### Maximum atomic spin moment and work function across single layers

For 8 single layers, the table gives the maximum atomic spin moment and work function as calculated with LDA in CP2K. The calculations start from structures relaxed with rev-vdW-DF2.

```
crystal,max. spin moment of an atom (μB),work function (eV)
CoI2,0.9,4.833
TiCrTe4,3.0,5.176
CrPSe4,3.2,5.246
FeCl2,3.6,5.550
MnOF,3.9,6.946
MnCrP2S6,4.3,4.504
MnPSe3,4.5,5.059
MnPS3,4.6,5.348
```

We find no clear connection between the work function and the maximum atomic spin moment of these crystals. Crystals that contain manganese, 4 in number, reach a mean maximum atomic spin moment of 4.3 μB, while the others reach 2.7 μB. The maximum atomic spin moment ranges from 0.9 μB for CoI2 to 4.6 μB for MnPS3.